Crystals that contain copper: calculated volume per atom and formation energy

The table below lists the volume per atom and formation energy of 14 crystals that contain copper, calculated with PBE in VASP.

| crystal | volume per atom (Å³) | formation energy (eV/atom) |
|---|---|---|
| GaCuSn2O6 (R3) | 11.9 | -1.36 |
| Al5Cu5Ru2 (R3) | 13.6 | -0.20 |
| MnInFe2Cu2 (Cmc2_1) | 14.0 | 0.23 |
| Al2Cu2Pt (R3m) | 14.2 | -0.26 |
| Nd2Fe4Cu2P5 (I4/mmm) | 14.8 | -0.72 |
| Al5Cu4Au (C2/m) | 14.9 | -0.25 |
| CuAg2Ir3 (P3m1) | 15.2 | 0.20 |
| TaCu (C2/m) | 15.5 | 0.26 |
| Al7Cu (Cmmm) | 15.8 | -0.03 |
| Cu4SO (P-43m) | 16.4 | -0.26 |
| Cu3AsP (Cmme) | 16.7 | 0.12 |
| Mg6CuS7 (R-3m) | 17.4 | -1.19 |
| CdCu3S4 (P3m1) | 19.6 | -0.23 |
| SrCu2PbSe4 (Ama2) | 26.0 | -0.64 |

In the present data, the volume per atom gives no reliable indication of the formation energy. Of all entries, SrCu2PbSe4 shows the largest volume per atom, 26.0 Å³, and GaCuSn2O6 the smallest, 11.9 Å³.